Calculated formation energy and maximum atomic spin moment of crystals that contain lead

The table lists the formation energy and maximum atomic spin moment of 12 crystals that contain lead, as calculated with PBE+U in VASP.

```json
[
  {"crystal": "Mn3PbSO8", "structure": "Fdd2", "formation energy (eV/atom)": -1.576, "max. spin moment of an atom (μB)": 4.54},
  {"crystal": "Li11Gd2Pb5", "structure": "P-3m1", "formation energy (eV/atom)": -0.290, "max. spin moment of an atom (μB)": 6.99},
  {"crystal": "V3CrPb4O13", "structure": "R3m", "formation energy (eV/atom)": -2.036, "max. spin moment of an atom (μB)": 2.89},
  {"crystal": "Y3VPbO8", "structure": "Cmcm", "formation energy (eV/atom)": -3.221, "max. spin moment of an atom (μB)": 0.00},
  {"crystal": "EuOs4Pb12", "structure": "Im-3", "formation energy (eV/atom)": 0.464, "max. spin moment of an atom (μB)": 6.77},
  {"crystal": "Mn2Si4Pb3O14", "structure": "P321", "formation energy (eV/atom)": -2.429, "max. spin moment of an atom (μB)": 3.84},
  {"crystal": "MnWPb2O6", "structure": "R-3m", "formation energy (eV/atom)": -1.910, "max. spin moment of an atom (μB)": 4.60},
  {"crystal": "YMn3Pb2O8", "structure": "P4/mmm", "formation energy (eV/atom)": -2.162, "max. spin moment of an atom (μB)": 4.11},
  {"crystal": "VMn2Pb2O8", "structure": "P2_1/m", "formation energy (eV/atom)": -1.805, "max. spin moment of an atom (μB)": 4.53},
  {"crystal": "V3Mn4PbO12", "structure": "R-3", "formation energy (eV/atom)": -2.166, "max. spin moment of an atom (μB)": 4.51},
  {"crystal": "Ti3Mn2Pb5O15", "structure": "Pmm2", "formation energy (eV/atom)": -2.280, "max. spin moment of an atom (μB)": 3.24},
  {"crystal": "V2FePb2O8", "structure": "P2_1/m", "formation energy (eV/atom)": -2.036, "max. spin moment of an atom (μB)": 3.72}
]
```

Among the crystals listed, EuOs4Pb12 has the highest formation energy, at 0.464 eV/atom, and Y3VPbO8 the lowest, at -3.221 eV/atom. Where the maximum atomic spin moment is larger, the formation energy is, as a rule, higher too. This tendency is not followed by Mn2Si4Pb3O14 and V3CrPb4O13. Although Mn2Si4Pb3O14 has the larger maximum atomic spin moment (3.84 μB against 2.89 μB), its formation energy is lower (-2.429 eV/atom against -2.036 eV/atom). Whether each of these crystals can actually be made is not shown by such calculations, and some are known only on paper.